Calculated change in volume per atom and distance to the site's neighbours of tin-doped crystals that contain oxygen

Here we collect 13 tin-doped crystals that contain oxygen and their change in volume per atom and distance to the site's neighbours. Every value was calculated with PET-OMat-S+D3(BJ), using UPET 0.3.1.

| crystal | crystal structure | defect | change in volume (%) | mean distance to neighbours (Å) |
|---|---|---|---|---|
| MgAlInO4 | R3m | Sn-doped, cell of 28 atoms | 4.5 | 2.07 |
| LaAlO3 | R-3c | Sn-doped, cell of 40 atoms | 3.3 | 2.03 |
| InGaZnO4 | R3m | Sn-doped, cell of 28 atoms | 3.3 | 2.05 |
| CaGe2O5 | Pbam | Sn-doped, cell of 32 atoms | 2.7 | 2.06 |
| AlGaIn2O6 | R3 | Sn-doped, cell of 40 atoms | 1.8 | 2.10 |
| AlGaO3 | R3c | Sn-doped, cell of 40 atoms | 1.5 | 2.07 |
| LiNbO3 | R3c | Sn-doped, cell of 40 atoms | 1.5 | 2.07 |
| ScZnInO4 | R3m | Sn-doped, cell of 28 atoms | 0.4 | 2.16 |
| InCuO2 | R-3m | Sn-doped, cell of 28 atoms | 0.1 | 2.12 |
| LuAl2BiO6 | R3 | Sn-doped, cell of 40 atoms | −0.3 | 2.30 |
| ScInSi2O7 | C2 | Sn-doped, cell of 44 atoms | −0.4 | 2.10 |
| BiIO | P4/nmm | Sn-doped, cell of 24 atoms | −0.7 | 2.32 |
| PbO2 | Pa-3 | Sn-doped, cell of 48 atoms | −1.0 | 2.11 |

On the whole, the change in volume per atom and the distance to the site's neighbours move in opposite directions: a larger change in volume per atom tends to come with a smaller distance to the site's neighbours. The trend breaks for Sn-doped ScZnInO4 and Sn-doped ScInSi2O7. Sn-doped ScZnInO4 has a change in volume per atom of 0.4 % and Sn-doped ScInSi2O7 one of −0.4 %, yet the distance to the site's neighbours is 2.16 Å for Sn-doped ScZnInO4 and 2.10 Å for Sn-doped ScInSi2O7, so larger for Sn-doped ScZnInO4.